Density and volume per atom of crystals of four elements

The table lists the density and volume per atom of 13 crystals of four elements, calculated with PBEsol in VASP. Unlike the other columns, the mean atomic mass is fixed by the formula alone.

| crystal | density (g/cm³) | mean atomic mass (u) | volume per atom (Å³) |
|---|---|---|---|
| NaLi3V4O12 (C2) | 2.81 | 22 | 13.00 |
| Na2Zn2SbAs (P4mm) | 4.72 | 62 | 21.90 |
| Ga2In4As5P (C2) | 5.38 | 84 | 25.83 |
| Ti6VC2N5 (R3m) | 5.48 | 31 | 9.35 |
| CaCo2SnO6 (R32) | 6.32 | 37 | 9.80 |
| GaCuHg2S4 (Ama2) | 6.39 | 83 | 21.54 |
| WSi2GeO8 (C2/m) | 6.62 | 37 | 9.21 |
| ZnAg2SnO4 (P-3m1) | 6.93 | 58 | 13.90 |
| SnPb4Te2S3 (C2/m) | 7.66 | 130 | 28.15 |
| ReMoAs2P2 (Cm) | 8.86 | 82 | 15.43 |
| Ta4SeS3N4 (I4mm) | 10.27 | 80 | 12.87 |
| ZrHfMoN3 (P-3m1) | 10.28 | 68 | 10.98 |
| HfTaNbC3 (Imm2) | 11.92 | 81 | 11.34 |

The volume per atom ranges from 9.21 Å³ for WSi2GeO8 to 28.15 Å³ for SnPb4Te2S3. The volume per atom and the mean atomic mass tend to rise together: a larger volume per atom usually comes with a higher mean atomic mass.

The tendency does not hold for NaLi3V4O12 and ZrHfMoN3. Although NaLi3V4O12 has a larger volume per atom (13.00 Å³ against 10.98 Å³), its mean atomic mass of 22 u is lower than the 68 u of ZrHfMoN3. Na2Zn2SbAs and HfTaNbC3 also go against the tendency. With 21.90 Å³, Na2Zn2SbAs has a larger volume per atom than HfTaNbC3 with 11.34 Å³. Its mean atomic mass is nevertheless lower: 62 u against 81 u.